The table below lists mean nearest-neighbour distance and band gap for 8 sheets that contain carbon. All values were calculated with r2SCAN in GPAW 26.7.0.

```
crystal,mean nearest-neighbour distance (Å),band gap (eV)
V3GaIn2Ge3C3,2.2819,0.0
VGaGeC,2.2411,0.0
VInGeC,2.3153,0.0
BeSiSeC,1.9402,1.1
InBCO,1.8789,1.1
Si5C3,1.8540,1.7
AlBCO,1.7073,1.7
GaBCO,1.7671,1.8
```

The mean nearest-neighbour distance ranges from 1.7073 Å for AlBCO to 2.3153 Å for VInGeC. Mean nearest-neighbour distance and band gap mostly move in opposite directions. Where the mean nearest-neighbour distance is larger, the band gap is usually smaller. Against this, GaBCO has a larger mean nearest-neighbour distance than AlBCO (1.7671 Å against 1.7073 Å). Its band gap, 1.8 eV, is larger than that of AlBCO, 1.7 eV.